**Band gaps of crystals that contain fluorine**

Listed here are 14 crystals that contain fluorine with their band gaps. The values come from calculations with HSE06@PBE, run in GPAW. All structures were first relaxed with r2SCAN. Mean atomic masses in the table come directly from the formulas, not from the calculations.

| crystal | structure | mean atomic mass (u) | band gap (eV) |
|---|---|---|---|
| Cs2InAgF6 | Fm-3m | 60 | 4.1 |
| RbBiF4 | R-3m | 62 | 6.1 |
| NaBeAgF4 | P6_3 | 31 | 4.6 |
| NaBF4 | Cmcm | 18 | 10.6 |
| Cs2InAgCl4F2 | I4/mmm | 67 | 2.9 |
| KMgCO3F | P-6m2 | 20 | 5.5 |
| CsMgF3 | cubic perovskite | 43 | 9.1 |
| CsPbIF2 | P4/mmm | 101 | 3.0 |
| BaClF | P4/nmm | 64 | 6.9 |
| BaAlBO3F2 | P-62c | 33 | 8.3 |
| Cs3PdF5 | P4/mbm | 67 | 4.5 |
| Cs2AgBiF6 | Fm-3m | 70 | 4.3 |
| Cs2PbF6 | Fm-3m | 65 | 5.8 |
| CsAsF6 | R-3 | 40 | 8.2 |

Crystals with a higher mean atomic mass tend to have a smaller band gap. CsMgF3 runs against this tendency: its mean atomic mass of 43 u is higher than that of KMgCO3F (20 u), yet its band gap, 9.1 eV, is larger than the 5.5 eV of KMgCO3F. NaBF4 shows the largest band gap in the table (10.6 eV), while Cs2InAgCl4F2 shows the smallest (2.9 eV). Averaged over the 4 crystals that contain silver, the band gap is 4.0 eV, against 6.8 eV for the rest.